### Distance to the site's neighbours and change in volume per atom of point defects in crystals that contain silicon

Calculations with PBEsol in VASP were carried out for 20 point defects in crystals that contain silicon, and the resulting distance to the site's neighbours and change in volume per atom are collected in the table.

| crystal | crystal structure | defect | mean distance to neighbours (Å) | change in volume (%) |
|---|---|---|---|---|
| FeCo2Si | Heusler | Mn-doped, cell of 32 atoms | 2.4238 | 0.2 |
| PdPtSi2 | P2_1/m | 25% Ge | 2.6461 | 2.2 |
| ZrCuSi2 | P4/nmm | 25% Ta | 2.7934 | −2.6 |
| Si5GeN8 | I-4 | S-doped, cell of 28 atoms | 2.1985 | 4.7 |
| Si3Ge5 | P3m1 | 8.33% Ga | 2.4101 | 0.4 |
| Si3N4 | P6_3/m | 5.56% Al | 1.8363 | 1.1 |
| NiSi | P2_13 | Pt-doped, cell of 32 atoms | 2.4977 | 1.9 |
| Ni7Si4 | P-6m2 | 25% Ga | 2.4731 | 2.3 |
| HfTiSiC | Pmn2_1 | 12.5% O | 2.3561 | 3.5 |
| MgZnSiO4 | I2_12_12_1 | Ga-doped, cell of 28 atoms | 1.9555 | 1.5 |
| Na2SiO3 | Cmc2_1 | 12.5% Zn | 2.3811 | 0.3 |
| Hf3Si3N8 | R3 | C-doped, cell of 28 atoms | 1.8781 | 1.0 |
| CoNiSi2Ge2 | R3m | Pd-doped, cell of 24 atoms | 2.4867 | 3.3 |
| RuSi | P2_13 | 12.5% Al | 2.6776 | 0.4 |
| Si3Ge4Sn | Amm2 | 25% Sb, +2.4% biaxial strain in the (001) plane | 2.6809 | 4.0 |
| Si | diamond | Sn-doped, cell of 54 atoms | 2.5179 | 1.1 |
| NbSi2C3 | P3m1 | 11.1% Y | 2.2690 | 1.2 |
| AlMoSi | P3_212 | In-doped, cell of 27 atoms | 2.7416 | 1.8 |
| Al2Fe3Si3 | P-1 | As-doped, cell of 32 atoms | 2.5494 | 1.0 |
| W4Si5Ge3 | Amm2 | 25% Mo | 2.6390 | −0.1 |

The smallest change in volume per atom is obtained for ZrCuSi2 with 25% Ta (−2.6 %) and the largest change in volume per atom for S-doped Si5GeN8 (4.7 %). In this set of crystals, change in volume per atom and distance to the site's neighbours do not appear to be related in any clear way.